### Sheets that contain oxygen: energy above the bulk, band gap and layer spacing

What follows is a table of energy above the bulk, band gap and layer spacing for 7 sheets that contain oxygen, computed with LDA in SIESTA.

| crystal | form | energy above the bulk (J/m²) | band gap (eV) | layer spacing (Å) |
|---|---|---|---|---|
| YIO | 3 layers | 0.18 | 3.3 | 8.969 |
| SnO | 5 layers | 0.58 | 0.0 | 4.673 |
| MgPbO2 | 2 layers | 0.29 | 2.2 | 4.245 |
| MgSn3O4 | 2 layers | 0.45 | 1.1 | 4.664 |
| WMo3O12 | 2 layers | 0.47 | 0.0 | 6.827 |
| TaNbO4 | 2 layers | 0.32 | 0.0 | 4.726 |
| In2BrClO2 | 2 layers | 0.24 | 2.1 | 8.116 |

There is a tendency for a higher energy above the bulk to go with a smaller band gap. It is a tendency, not a strict rule. The tendency does not hold for MgPbO2 and In2BrClO2. Although MgPbO2 has a higher energy above the bulk (0.29 J/m² against 0.24 J/m²), its band gap (2.2 eV) is larger than that of In2BrClO2 (2.1 eV).